Here we collect 6 crystals of space group P2_1/m that contain oxygen and their lattice parameter c and density. Every value was calculated with PBEsol, using CP2K.

```
crystal   c (Å)  density (g/cm³)
HfGeO4     6.87            7.897
RbClO3     7.38            2.806
KClO3      7.14            2.292
CsPH2O4    7.86            3.259
HfTiO4     9.34            4.431
CsAsH2O4   8.27            3.566
```

The highest density in the table belongs to HfGeO4 (7.897 g/cm³), the lowest density to KClO3 (2.292 g/cm³). There is no clear pattern linking the density to the lattice parameter c in this table.